**Calculated formation energies of crystals of three elements**

The following values of formation energies for 9 crystals of three elements are calculated, not measured. The calculations used PBEsol as implemented in GPAW. The mean atomic mass given for each crystal follows from its formula alone.

| crystal | structure | mean atomic mass (u) | formation energy (eV/atom) |
|---|---|---|---|
| Zr2N2O | Cc | 45.3 | -2.1814 |
| CsK3S6 | Cm | 44.3 | -0.8489 |
| Ti4Ir7Ge6 | Im-3m | 116.0 | -0.6305 |
| NbAl2Ni9 | P4/mmm | 56.3 | -0.4345 |
| HgPdO2 | P2_1/c | 84.8 | -0.4218 |
| Mg2Hg3Te5 | Imm2 | 128.8 | -0.4190 |
| CeGa2Ag2 | I4/mmm | 99.1 | -0.3495 |
| Cd2HgTe3 | P3m1 | 134.7 | -0.3069 |
| TiTa2W | C2/c | 148.4 | 0.0042 |

On the whole, the formation energy tends to be higher where the mean atomic mass is higher. Ti4Ir7Ge6 and HgPdO2 run against this trend. The mean atomic mass of Ti4Ir7Ge6 is higher (116.0 u versus 84.8 u), while its formation energy is lower (-0.6305 eV/atom versus -0.4218 eV/atom). The formation energy is highest for TiTa2W, at 0.0042 eV/atom, and lowest for Zr2N2O, at -2.1814 eV/atom.